For 6 crystals of four elements, the density, volume per atom, maximum zone-centre phonon frequency without LO shift and minimum optical phonon frequency were calculated in VASP at the r2SCAN level and are listed below.

```
crystal    structure  density (g/cm³)  volume per atom (Å³)  max. phonon at Γ, no LO shift (cm⁻¹)  min. optical phonon at Γ (cm⁻¹)
ZrNbCN        P4/mmm             7.46                11.697                                   575                           197.06
CoCuAgSn        Pmmm             9.80                14.793                                   210                            79.05
Al4Sb2AsP       P3m1             3.73                25.433                                   428                            45.60
GePbTeS          R3m             6.55                27.843                                   201                            48.32
InCdSbS          R3m             5.19                30.491                                   268                            37.02
MgHgTeSe        P3m1             5.70                31.428                                   285                            26.36
```

Where minimum optical phonon frequency is higher, density is usually higher too. Against the tendency, Al4Sb2AsP shows a higher minimum optical phonon frequency than MgHgTeSe (45.60 cm⁻¹ vs. 26.36 cm⁻¹), while its density is lower (3.73 g/cm³ vs. 5.70 g/cm³). The highest density in the table belongs to CoCuAgSn (9.80 g/cm³), the lowest to Al4Sb2AsP (3.73 g/cm³).